## Effective electron mass and band gap of crystals that contain magnesium, calculated values

Calculated values of the effective electron mass and band gap are reported here for 12 crystals that contain magnesium. All calculations used LDA as implemented in GPAW. The geometries were not optimised in these runs but taken from relaxations performed with PBE.

| crystal | electron mass (mₑ) | band gap (eV) |
|---|---|---|
| MgZn2CdO4 (Amm2) | 0.17 | 0.636 |
| MgAlInS4 (Imma) | 0.36 | 1.450 |
| MgZnSn2O6 (R3) | 0.22 | 1.734 |
| Mg3Te2S (I-4m2) | 0.20 | 1.843 |
| KLaMgTeO6 (F-43m) | 0.38 | 2.075 |
| Mg3Se2S (P3m1) | 0.19 | 2.260 |
| SrMgBr4 (R-3m) | 0.28 | 2.267 |
| MgZnO2 (R-3m) | 0.26 | 2.365 |
| Sr2MgWO6 (I4/m) | 1.16 | 2.872 |
| SrMgCl4 (R-3m) | 0.37 | 3.393 |
| Mg2ZrSiO6 (R3) | 0.92 | 4.557 |
| LiMgAlF6 (P-31c) | 0.56 | 7.260 |

The effective electron mass ranges from 0.17 mₑ for MgZn2CdO4 to 1.16 mₑ for Sr2MgWO6. Band gap and effective electron mass broadly go together in this set, with a larger band gap usually matched by a larger effective electron mass.

The tendency does not hold for Mg3Se2S compared with MgAlInS4. Although the band gap of Mg3Se2S is larger, 2.260 eV as opposed to 1.450 eV, its effective electron mass of 0.19 mₑ is smaller than the 0.36 mₑ of MgAlInS4. MgZnO2 and KLaMgTeO6 also do not follow the trend. The band gap is larger for MgZnO2 (2.365 eV) than for KLaMgTeO6 (2.075 eV), while the effective electron mass of MgZnO2 (0.26 mₑ) is smaller than that of KLaMgTeO6 (0.38 mₑ). A mean effective electron mass of 0.22 mₑ is found for the 3 entries that contain zinc, as against 0.49 mₑ for the others.